Below are longitudinal speed of sound and band gap of 11 crystals that contain chlorine. All values were calculated with LDA in SIESTA 5.4.2. Band gaps calculated with LDA usually fall below measured values.

\begin{tabular}{lrrr}
\hline
crystal & structure & longitudinal speed of sound (km/s) & band gap (eV) \\
\hline
Cu2BrCl & P-4m2 & 3.96 & 1.01 \\
Cu4ICl3 & P-43m & 3.91 & 1.01 \\
Cu4BrCl3 & P-43m & 4.10 & 1.05 \\
Mg4AsBr3Cl2 & P-62m & 4.09 & 2.17 \\
Na4H3Cl & Pm-3m & 5.71 & 3.15 \\
Li6BrClO2 & P4/mmm & 6.59 & 4.62 \\
MgCl2 & Pnnm & 5.52 & 4.81 \\
BaSr3Cl8 & Pm-3m & 4.31 & 5.27 \\
Ba3SrCl8 & Pm-3m & 4.09 & 5.29 \\
BaCl2 & fluorite & 3.89 & 5.63 \\
Li3BrCl2 & I4/mmm & 5.00 & 5.90 \\
\hline
\end{tabular}

No clear trend links the band gap to the longitudinal speed of sound in these crystals. Longitudinal speed of sound ranges from 3.89 km/s for BaCl2 to 6.59 km/s for Li6BrClO2. Averaged over the 3 crystals that contain copper, the longitudinal speed of sound is 3.99 km/s. The remaining crystals average 4.90 km/s.